Computed lattice parameter a and formation energy of crystals of space group P-6m2 that contain oxygen

The lattice parameter a and formation energy given here for 6 crystals of space group P-6m2 that contain oxygen were obtained by calculation, using PBE+D3(BJ) as implemented in the unnamed plane-wave code. The column with the mean atomic mass is derived from the formula of each crystal rather than calculated.

| crystal | a (Å) | mean atomic mass (u) | formation energy (eV/atom) |
|---|---|---|---|
| LiBiO2 | 3.9697 | 62.0 | −1.41 |
| WMoS2O2 | 2.9707 | 62.7 | −1.29 |
| NbWO4 | 2.8921 | 56.8 | −2.04 |
| RuWO4 | 2.8548 | 58.2 | −1.11 |
| TiWO4 | 2.8455 | 49.3 | −2.18 |
| WMoO4 | 2.8177 | 57.3 | −1.89 |

LiBiO2 has the largest lattice parameter a in this set, 3.9697 Å, while WMoO4 has the smallest, 2.8177 Å. There is a tendency, with some exceptions, for the mean atomic mass to be higher in crystals where the lattice parameter a is larger. Compare LiBiO2 with WMoS2O2. Although LiBiO2 has the larger lattice parameter a (3.9697 Å, against 2.9707 Å for WMoS2O2), its mean atomic mass of 62.0 u is lower than the 62.7 u of WMoS2O2.